Screening crystals of space group Pnma by density of states near the Fermi level, density and volume per atom

The density of states near the Fermi level, density and volume per atom shown below for 13 crystals of space group Pnma were calculated with PBEsol, with every run done in SIESTA 5.4.2.

| crystal | DOS within 0.2 eV of the Fermi level (states/eV per atom) | density (g/cm³) | volume per atom (Å³) |
|---|---|---|---|
| FeB | 0.79 | 7.10 | 7.789 |
| CrP | 0.83 | 5.84 | 11.795 |
| NiSi | 0.26 | 6.11 | 11.800 |
| RuGe | 0.78 | 9.86 | 14.623 |
| PtSi | 0.22 | 12.38 | 14.963 |
| PtGe | 0.25 | 13.56 | 16.392 |
| ZrSi | 0.27 | 5.71 | 17.357 |
| YCu | 0.68 | 6.14 | 20.603 |
| YPt | 0.56 | 11.03 | 21.369 |
| InS | 0.22 | 5.24 | 23.272 |
| ZrTe | 0.39 | 7.52 | 24.148 |
| LaSi | 0.88 | 5.57 | 24.877 |
| LaGe | 0.85 | 6.71 | 26.160 |

- FeB and LaGe mark the lower and upper limits of the volume per atom, with 7.789 Å³ and 26.160 Å³ respectively.
- Knowing the density of a crystal in this set tells us little about its volume per atom.
- Density follows directly from two numbers: the mean atomic mass and the volume per atom. Dividing the first, in u, by the second, in Å³, and multiplying by 1.6605 gives g/cm³.
- Compare NiSi (density 6.11 g/cm³, volume per atom 11.800 Å³) with YCu (density 6.14 g/cm³, volume per atom 20.603 Å³). The density nearly agrees, while the volume per atom does not.